**Table of minimum optical phonon frequency and formation energy for crystals that contain scandium**

Here we look at 16 crystals that contain scandium. Their minimum optical phonon frequency and formation energy were calculated in UPET 0.3.1 with PET-MAD-S 1.6, and the table below shows the results.

| crystal | structure | min. optical phonon at Γ (cm⁻¹) | formation energy (eV/atom) |
|---|---|---|---|
| ScGaInN3 | I4mm | −124.89 | −0.725 |
| ScP2S4Br | P4/mmm | −194.99 | −0.565 |
| ScPb2SbS6 | Fm-3m | −173.47 | −0.579 |
| ScGa2Au | Heusler | 95.96 | −0.349 |
| ScVMo2 | P2/m | 150.57 | 0.100 |
| ScInN2 | P-4m2 | 166.55 | −0.982 |
| ScZn2Au | Heusler | 114.20 | −0.492 |
| ScGaN2 | P4/mmm | 110.01 | −1.143 |
| Sc2Ga3Sb5 | Imm2 | 17.28 | −0.313 |
| ScIrSb | P-62m | −60.32 | −0.823 |
| YSc4N5 | Immm | 154.06 | −2.137 |
| ScInN2 | P4/mmm | 169.31 | −1.049 |
| ScAl2GaN4 | P4mm | 151.61 | −1.283 |
| LaSc2S4I | P4/mmm | −33.09 | −2.079 |
| ScInAu2F6 | Fm-3m | −55.46 | −2.191 |
| Y2Sc3N5 | C2/m | 148.85 | −2.079 |

For this set of crystals, the formation energy neither rises nor falls in any recognisable way with the minimum optical phonon frequency. In the table of phonon frequencies, a negative entry is the usual way of writing an imaginary frequency, and whenever one appears it tells us that the structure is not stable in the form we gave it.